Calculated density and volume per atom of crystals that contain tin

Ran 12 crystals that contain tin in GPAW 26.7.0 with PBEsol+D3(BJ). The table lists the resulting density and volume per atom. Mean atomic mass is not a calculated result. It follows from the formula.

| crystal | density (g/cm³) | mean atomic mass (u) | volume per atom (Å³) |
|---|---|---|---|
| Pt3Sn (Cu3Au type) | 18.76 | 176.0 | 15.6 |
| IrSn2 (fluorite) | 11.57 | 143.2 | 20.6 |
| PtSn2 (fluorite) | 11.05 | 144.2 | 21.7 |
| Nb3Sn (Pm-3n) | 9.47 | 99.4 | 17.4 |
| SnO (P4/nmm) | 6.96 | 67.4 | 16.1 |
| SnTe (rock salt) | 6.92 | 123.2 | 29.6 |
| Ti3Sn (Fm-3m) | 6.62 | 65.6 | 16.4 |
| Ti3Sn (Cu3Au type) | 6.57 | 65.6 | 16.6 |
| SnSe (rock salt) | 6.50 | 98.8 | 25.2 |
| SnSeS (P3m1) | 5.67 | 76.6 | 22.4 |
| CsSnI3 (cubic perovskite) | 4.80 | 126.5 | 43.7 |
| SnS2 (CdI2 type) | 4.76 | 60.9 | 21.2 |

Density runs from 4.76 g/cm³ for SnS2 up to 18.76 g/cm³ for Pt3Sn. Where the density is higher, the mean atomic mass is mostly higher as well. SnO is an exception with respect to CsSnI3. Its density is higher (6.96 g/cm³ against 4.80 g/cm³), but its mean atomic mass is lower (67.4 u against 126.5 u). The atoms of CsSnI3 are heavier than those of SnO, yet CsSnI3 is less dense. They take up more room: 43.7 Å³ per atom against 16.1 Å³. Density is mean atomic mass over volume per atom, so this explains it. Density is almost equal for CsSnI3 and SnS2, at 4.80 g/cm³ and 4.76 g/cm³. But mean atomic mass is 126.5 u for CsSnI3 and 60.9 u for SnS2.